For 11 crystals of space group R-3m, the maximum zone-centre phonon frequency without LO shift, formation energy and minimum optical phonon frequency were calculated with LDA in CP2K. The results are given below.

| crystal | max. phonon at Γ, no LO shift (cm⁻¹) | formation energy (eV/atom) | min. optical phonon at Γ (cm⁻¹) |
|---|---|---|---|
| B6P | 1069 | -0.305 | 332 |
| ZnSiN2 | 740 | -0.726 | 85 |
| InAlN2 | 618 | -0.692 | 188 |
| Al2SbP | 313 | -0.189 | 112 |
| CoNiGe4 | 247 | -0.149 | 75 |
| Y2Se3 | 229 | -1.875 | 58 |
| Ca2SbI | 218 | -1.492 | 57 |
| MnPbI4 | 180 | -0.834 | 18 |
| SnSb2Te4 | 166 | -0.156 | 39 |
| Bi2Te3 | 141 | -0.205 | 44 |
| HgPbI4 | 134 | -0.797 | 15 |

CoNiGe4 shows the highest formation energy in the table (-0.149 eV/atom). The lowest formation energy belongs to Y2Se3 (-1.875 eV/atom). The formation energy and the minimum optical phonon frequency show no clear relation in this table. A mean formation energy of -1.041 eV/atom is found for the 3 crystals that contain iodine. The other crystals average -0.537 eV/atom.